### Work function and density of states near the Fermi level in a set of films with (010) faces

This table gives calculated values of the work function and density of states near the Fermi level for 18 films with (010) faces, with every calculation done in SIESTA at the LDA level. The crystal structures used here had already been relaxed with PBEsol before these calculations were carried out.

| crystal | crystal structure | film | work function (eV) | DOS within 0.2 eV of the Fermi level (states/eV per atom) |
|---|---|---|---|---|
| NbMnP(010) | Pnma | 3.6 Å | 4.3 | 0.976 |
| CoNiRu(010) | Imm2 | 5.3 Å | 5.0 | 1.780 |
| Ni2Pd3PtSi3(010) | Amm2 | 10.6 Å | 4.8 | 0.319 |
| HfTiGe2(010) | Amm2 | 7.6 Å | 3.9 | 0.770 |
| TiAl4Ni(010) | Amm2 | 3.9 Å | 4.1 | 0.608 |
| FeCo(010) | Cmme | 4.0 Å | 5.0 | 1.110 |
| Ta3CN2(010) | Amm2 | 18.3 Å | 4.5 | 0.356 |
| Pd3P(010) | Pnma | 7.4 Å | 4.9 | 0.396 |
| MnCoSi(010) | Pnma | 7.2 Å | 4.7 | 0.768 |
| Hf2V2CN3(010) | C2/m | 4.6 Å | 3.7 | 0.672 |
| FeB4(010) | Pnnm | 7.9 Å | 6.0 | 0.350 |
| PdPtSiGe(010) | P2_1/m | 7.2 Å | 4.8 | 0.355 |
| Ti9Se2(010) | Pbam | 7.7 Å | 3.6 | 1.508 |
| WMo(010) | Cmmm | 8.9 Å | 4.7 | 0.872 |
| MnCoP(010) | Pnma | 6.8 Å | 4.6 | 0.708 |
| NbMn(010) | Cmmm | 8.9 Å | 4.3 | 1.161 |
| Hf2CN(010) | Pmmn | 4.5 Å | 2.6 | 0.311 |
| Ni2SiGe(010) | P2_1/m | 8.4 Å | 4.7 | 0.446 |

There is no clear link between the density of states near the Fermi level and the work function in the data collected here.